In the table, calculated values of the change in volume per atom and maximum gap near the Fermi level are given for 16 chlorine-doped crystals. The calculations were performed with the unnamed plane-wave code at the PBEsol level.

```
crystal	crystal structure	defect	change in volume (%)	max. gap near the Fermi level (eV)
ZnInAsTe	R3m	Cl-doped, cell of 28 atoms	0.351	0.23
BeCd5Se3S3	P3m1	Cl-doped, cell of 48 atoms	1.178	0.44
CdCuAgSiS4	I-4	Cl-doped, cell of 32 atoms	2.466	0.78
ZnTe	wurtzite	Cl-doped, cell of 36 atoms	-0.020	0.98
Cr2O3	R-3c	Cl-doped, cell of 40 atoms	2.697	1.21
ZnAg2SiS4	Pc	Cl-doped, cell of 32 atoms	2.357	1.42
Ga2Se3	I4_1md	Cl-doped, cell of 40 atoms	-0.262	1.64
BeTe	zinc blende	Cl-doped, cell of 54 atoms	-0.641	1.66
MgSe	rock salt	Cl-doped, cell of 54 atoms	0.609	1.82
Li7BiO6	R3	Cl-doped, cell of 28 atoms	7.935	1.92
SrTiO3	I4/mcm	Cl-doped, cell of 40 atoms	3.201	2.04
AlInO3	R32	Cl-doped, cell of 40 atoms	4.136	2.15
InBO3	R-3c	Cl-doped, cell of 40 atoms	5.197	2.36
Nb2O5	C2/c	Cl-doped, cell of 28 atoms	5.434	2.41
Sr2TiGeO6	Fm-3m	Cl-doped, cell of 40 atoms	3.809	2.49
Al4SnO8	C2/m	Cl-doped, cell of 39 atoms	3.960	3.00
```

Among the crystals listed, the change in volume per atom is largest for Cl-doped Li7BiO6, at 7.935 %, and smallest for Cl-doped BeTe, at −0.641 %. Crystals with a larger maximum gap near the Fermi level tend to have a larger change in volume per atom as well. A departure from this tendency is seen for Cl-doped BeTe and Cl-doped BeCd5Se3S3. Although the maximum gap near the Fermi level of Cl-doped BeTe (1.66 eV) is larger than that of Cl-doped BeCd5Se3S3 (0.44 eV), its change in volume per atom is smaller, at −0.641 % against 1.178 %. An exception is likewise recorded for Cl-doped Sr2TiGeO6 relative to Cl-doped Li7BiO6. The larger maximum gap near the Fermi level belongs to Cl-doped Sr2TiGeO6, at 2.49 eV against 1.92 eV, yet a change in volume per atom of 3.809 % is obtained for Cl-doped Sr2TiGeO6, which is smaller than the 7.935 % of Cl-doped Li7BiO6. For the 8 entries that contain oxygen, the change in volume per atom averages 4.546 %. The remaining entries average 0.755 %.